**Density of states near the Fermi level and Fermi velocity of crystals of two elements**

For 9 crystals of two elements, the table reports the density of states near the Fermi level and Fermi velocity, computed at the PBE level in FLEUR. All calculations start from structures previously relaxed with PBEsol. Mean atomic masses are included for reference. They follow from the formula of each crystal.

| crystal | structure | mean atomic mass (u) | DOS within 0.2 eV of the Fermi level (states/eV per atom) | mean Fermi velocity (×10⁵ m/s) |
|---|---|---|---|---|
| CuBi | R-3m | 136 | 0.455 | 11.99 |
| GaFe3 | Fm-3m | 59 | 0.816 | 2.62 |
| TaW | P2_1/m | 182 | 0.740 | 5.65 |
| BP | NiAs type | 21 | 0.269 | 10.47 |
| TmMg3 | Cu3Au type | 60 | 3.592 | 1.23 |
| Fe2Pt | P-3m1 | 102 | 1.067 | 2.90 |
| Sc3Hf | P-6m2 | 78 | 1.766 | 2.11 |
| TaGa3 | I4/mmm | 98 | 0.195 | 3.74 |
| CrN | rock salt | 33 | 1.223 | 2.32 |

Crystals with a higher Fermi velocity tend to have a lower density of states near the Fermi level, although the relation is not strict. One case that departs from this is CuBi, whose Fermi velocity of 11.99 ×10⁵ m/s exceeds the 3.74 ×10⁵ m/s of TaGa3, while its density of states near the Fermi level of 0.455 states/eV per atom is higher than the 0.195 states/eV per atom of TaGa3. Values of the Fermi velocity lie between 1.23 ×10⁵ m/s, for TmMg3, and 11.99 ×10⁵ m/s, for CuBi.